Here we list 13 crystals of space group R-3m together with their minimum direct gap and effective hole mass. The values are results of LAK calculations that we run in VASP.

```
crystal	minimum direct gap (eV)	hole mass (mₑ)
AlCuO2	3.1	2.81
BaCdC2O6	3.5	2.06
K4CdAs2	1.1	2.03
CsPt2S3	1.5	1.39
CsPt2Se3	1.3	1.19
HfSnO4	3.6	1.13
HfGeO4	2.7	0.98
CaZnO2	3.7	0.93
Sc2Ga2InN5	2.8	0.75
YGaN2	2.5	0.74
Sc2Al2InN5	2.9	0.69
HfTiO4	2.3	0.66
LuSiO	1.4	0.66
```

Across the table, minimum direct gap and effective hole mass vary without a clear pattern between them. The table places CaZnO2 at one end of the minimum direct gap range, with 3.7 eV, and K4CdAs2 at the other, with 1.1 eV.